### Computed values of maximum gap near the Fermi level and defect formation energy for point defects in crystals that contain aluminium

The table below lists the maximum gap near the Fermi level and defect formation energy of 11 point defects in crystals that contain aluminium, as I calculated them with PBE in GPAW 26.7.0.

```
crystal     crystal structure                                               defect  max. gap near the Fermi level (eV)  defect formation energy (eV)
Al5AsP4                   I-4                  Al-on-As antisite, cell of 40 atoms                                0.45                          3.93
ScAlIn2O6                  Cm                    In interstitial, cell of 31 atoms                                0.67                          3.43
Al2SbAs                 P-4m2                         Sb vacancy, cell of 31 atoms                                0.47                          2.98
AlGaSbAs                  R3m                  Al-on-As antisite, cell of 28 atoms                                0.57                          2.70
Al4As3P                  Pmm2    P-on-Al antisite (next to 4 As), cell of 32 atoms                                0.62                          2.63
AlInO3                    R3c                     F interstitial, cell of 41 atoms                                2.19                          2.19
Al5GaAs6                 Pmm2    As-on-Al antisite (site 1 of 3), cell of 24 atoms                                0.22                          2.18
InAlN2                   P3m1  N vacancy (next to 1 Al and 3 In), cell of 35 atoms                                1.82                          1.64
Al3In3As5P               P3m1    As-on-In antisite (site 3 of 3), cell of 36 atoms                                0.54                          1.34
Al4Ga3As7                 R3m    Al-on-Ga antisite (site 1 of 3), cell of 42 atoms                                0.91                         −0.28
Ga3AlAs4                 P3m1    Al-on-Ga antisite (site 2 of 3), cell of 32 atoms                                0.46                         −0.28
```

The maximum gap near the Fermi level of the F interstitial in AlInO3, 2.19 eV, is the largest in the table, and that of the As-on-Al antisite in Al5GaAs6, 0.22 eV, is the smallest. I see no clear relation between the maximum gap near the Fermi level and the defect formation energy in this table. Separating out the 8 crystals that contain arsenic gives a mean maximum gap near the Fermi level of 0.53 eV for them and 1.56 eV for the rest.

The defects carry no charge, and each energy assumes that atoms are exchanged with the pure elements.